**Calculated formation energy, effective hole mass and density of crystals that contain antimony**

For each of 7 crystals that contain antimony, the table gives formation energy, effective hole mass and density. The values come from calculations with PBEsol, carried out in VASP 6.6.1.

```
crystal,formation energy (eV/atom),hole mass (mₑ),density (g/cm³)
Al5Sb4As (Cm),-0.16,0.19,4.13
Al2SbAs (Ima2),-0.24,0.20,4.00
CaMg2SbAs (P-3m1),-0.81,0.24,3.73
Na3Li3Sb2 (P-6m2),-0.47,0.32,2.83
Co2SbAsS2 (P2_1),-0.49,0.48,7.03
AuSbTe2O8 (P2),-0.83,1.08,6.51
Li3SbO4 (I4/mmm),-1.90,1.22,4.67
```

Where the effective hole mass is larger, the formation energy is mostly lower. An exception is Na3Li3Sb2: its effective hole mass is larger than that of CaMg2SbAs (0.32 mₑ against 0.24 mₑ), but its formation energy is higher (−0.47 eV/atom against −0.81 eV/atom). Al5Sb4As has the smallest effective hole mass in the table, at 0.19 mₑ. The largest effective hole mass, 1.22 mₑ, is found for Li3SbO4. Some of these crystals exist only on paper, and calculations of this kind do not show which of them can be made.